Computed mean nearest-neighbour distance, shear modulus, Debye temperature and bulk modulus of crystals of two elements

This entry collects mean nearest-neighbour distance, shear modulus, Debye temperature and bulk modulus of 16 crystals of two elements, each obtained with PET-OMat-S in UPET.

| crystal | structure | mean nearest-neighbour distance (Å) | shear modulus (GPa) | elastic Debye temperature (K) | bulk modulus (GPa) |
|---|---|---|---|---|---|
| Na2Pt | P6_3/mmc | 2.9263 | 10.65 | 158 | 29.1 |
| CaCd | CsCl type | 3.3351 | 15.65 | 204 | 29.4 |
| Zn3In2 | R-3m | 2.7334 | 13.03 | 169 | 40.8 |
| Si5Ge7 | Cm | 2.4029 | 50.95 | 415 | 69.8 |
| SiGe | P6_3mc | 2.4175 | 53.71 | 441 | 72.8 |
| IrSb3 | Im-3 | 2.6545 | 54.46 | 276 | 98.3 |
| Zr10Ge7 | P-31m | 2.7537 | 66.05 | 375 | 115.3 |
| TiAs | P6_3/mmc | 2.5671 | 68.46 | 437 | 117.5 |
| Ag2Mo | Immm | 2.7029 | 36.00 | 246 | 136.7 |
| CoRh | Pm | 2.5340 | 107.34 | 450 | 154.0 |
| MoO3 | ReO3 type | 1.9074 | 113.44 | 706 | 192.8 |
| Cu2Ir | I4/mmm | 2.5825 | 67.71 | 317 | 196.6 |
| Nb5W2 | I4/mmm | 2.8245 | 28.75 | 208 | 199.6 |
| FeN | I4/mmm | 2.0164 | 116.89 | 668 | 216.4 |
| TaW | Cmmm | 2.7996 | 71.02 | 261 | 236.4 |
| TaN | wurtzite | 1.9864 | 10.28 | 132 | 237.0 |

FeN has the highest shear modulus in the table (116.89 GPa), and TaN has the lowest shear modulus (10.28 GPa). A higher shear modulus generally goes with a higher Debye temperature across these crystals. TaW and SiGe go against this tendency: TaW has the higher shear modulus (71.02 GPa against 53.71 GPa), yet its Debye temperature is lower (261 K against 441 K).